Substitution energy, distance to the site's neighbours and change in volume per atom across point defects in crystals that contain carbon

I ran 14 point defects in crystals that contain carbon through UPET at the PET-OMAD-S level. The table gives their substitution energy, distance to the site's neighbours and change in volume per atom.

| crystal | crystal structure | defect | substitution energy (eV) | mean distance to neighbours (Å) | change in volume (%) |
|---|---|---|---|---|---|
| WSiC2 | P6_3mc | In-doped, cell of 32 atoms | 2.61 | 2.17 | 3.091 |
| ZrHfC2 | R-3m | Mo-doped, +1% biaxial strain in the (0001) plane, cell of 32 atoms | 1.78 | 2.28 | −0.852 |
| TaSiC2 | R3m | N-doped, cell of 28 atoms | −1.51 | 1.97 | −0.891 |
| Si3C | P-4m2 | Ga-doped, +1.2% biaxial strain in the (001) plane, cell of 32 atoms | 0.25 | 2.11 | 0.958 |
| Si5Ge5SnC | Pm | Al-doped, cell of 24 atoms | −0.92 | 2.38 | 0.561 |
| Si6GeC5 | Cm | N-doped, cell of 24 atoms | −0.24 | 1.98 | −0.142 |
| ZrNb3C4 | R-3m | W-doped, cell of 32 atoms | 2.35 | 2.23 | −1.353 |
| YTaC2 | R-3m | Zr-doped, cell of 28 atoms | 0.20 | 2.31 | 1.308 |
| Si4GeSn2C5 | Cm | B-doped, cell of 36 atoms | 0.94 | 1.72 | −2.096 |
| Si2Ge2SnC | Cm | Ga-doped, cell of 36 atoms | −0.42 | 2.33 | −1.418 |
| Si2Ge3C | P3m1 | Al-doped, cell of 24 atoms | 0.46 | 2.39 | −0.076 |
| HfNbC2 | P4/mmm | Y-doped, cell of 32 atoms | 1.80 | 2.33 | 1.320 |
| WMoSi2C4 | P3m1 | Ga-doped, cell of 32 atoms | 1.63 | 2.02 | 1.144 |
| Nb2PC | P6_3/mmc | Ta-doped, cell of 32 atoms | 0.03 | 2.19 | −0.028 |

There is no clear trend between change in volume per atom and distance to the site's neighbours in these crystals. Of all these crystals, Al-doped Si2Ge3C has the largest distance to the site's neighbours and B-doped Si4GeSn2C5 the smallest. The values are 2.39 Å and 1.72 Å. For the defects: they are neutral, and atoms go to or come from the pure elements.